The table lists surface energy, band gap and mean nearest-neighbour distance for 12 films with (11-20) faces, calculated at the r2SCAN level with the unnamed code.

| crystal | crystal structure | film | surface energy (J/m²) | band gap (eV) | mean nearest-neighbour distance (Å) |
|---|---|---|---|---|---|
| Cd4TeS3(11-20) | R-3m | 5.8 Å | 0.7 | 0.0 | 2.71 |
| In5Sb2AsP2(11-20) | R3m | 8.7 Å | 0.5 | 1.2 | 2.62 |
| Sc3S2(11-20) | R-3m | 3.6 Å | 1.2 | 0.0 | 2.50 |
| Al2In2CoAu(11-20) | R-3m | 6.3 Å | 1.1 | 0.0 | 2.49 |
| Ti2SeS(11-20) | P-6m2 | 11.5 Å | 1.1 | 0.0 | 2.44 |
| GaIn2P3(11-20) | P3m1 | 6.1 Å | 0.8 | 0.9 | 2.43 |
| GaAlP2(11-20) | P3m1 | 5.7 Å | 0.9 | 1.5 | 2.33 |
| W2SiC(11-20) | P-6m2 | 7.4 Å | 2.7 | 0.0 | 2.20 |
| Y2GaInN4(11-20) | R-3m | 5.0 Å | 2.0 | 0.3 | 2.12 |
| ScInN2(11-20) | P3m1 | 5.3 Å | 1.7 | 1.2 | 2.05 |
| Ti6NO2(11-20) | P-31m | 7.7 Å | 2.8 | 0.0 | 2.03 |
| BN(11-20) | wurtzite | 10.2 Å | 2.4 | 4.6 | 1.51 |

A higher surface energy generally goes with a smaller mean nearest-neighbour distance across these crystals. Compare Sc3S2(11-20) with GaIn2P3(11-20): the surface energy is 1.2 J/m² against 0.8 J/m², while the mean nearest-neighbour distance is 2.50 Å against 2.43 Å, so the mean nearest-neighbour distance of Sc3S2(11-20) is larger despite its higher surface energy. Another counterexample comes from W2SiC(11-20), whose surface energy (2.7 J/m²) is higher than that of ScInN2(11-20) (1.7 J/m²). Its mean nearest-neighbour distance, however, is larger, at 2.20 Å versus 2.05 Å for ScInN2(11-20). The mean nearest-neighbour distances span 1.51 Å (BN(11-20)) to 2.71 Å (Cd4TeS3(11-20)).